Listed below are the volume per atom and density of 12 crystals that contain hafnium, as calculated with PBE in VASP.

\begin{tabular}{lrr}
\hline
crystal & volume per atom (Å³) & density (g/cm³) \\
\hline
Hf4Te (P6/mmm) & 33.76 & 8.3 \\
NdHf (I4/mmm) & 30.26 & 8.9 \\
HfWS4 (P-6m2) & 18.71 & 7.3 \\
Hf3O (Cu3Au type) & 18.61 & 12.3 \\
Hf4F3 (P-43m) & 17.53 & 10.4 \\
Hf2F3 (Pm-3m) & 16.36 & 8.4 \\
Hf2NbO2 (C2/m) & 16.09 & 9.9 \\
Hf2F3 (P-3m1) & 14.24 & 9.7 \\
Hf2AlN3 (P3m1) & 13.50 & 8.7 \\
HfSi2B4 (P-42m) & 11.00 & 6.0 \\
Hf3H8 (P6/mmm) & 9.94 & 8.3 \\
HfC3 (Pm-3n) & 9.73 & 9.2 \\
\hline
\end{tabular}

Looking at the volume per atom column, the values range from 9.73 Å³ for HfC3 up to 33.76 Å³ for Hf4Te. There is no clear connection between the density and the volume per atom of these crystals. We use density = 1.6605 × (mean atomic mass in u) / (volume per atom in Å³), which gives the density in g/cm³.

The volumes here come from PBE, which usually gives them slightly larger than measured. The densities are therefore slightly too low.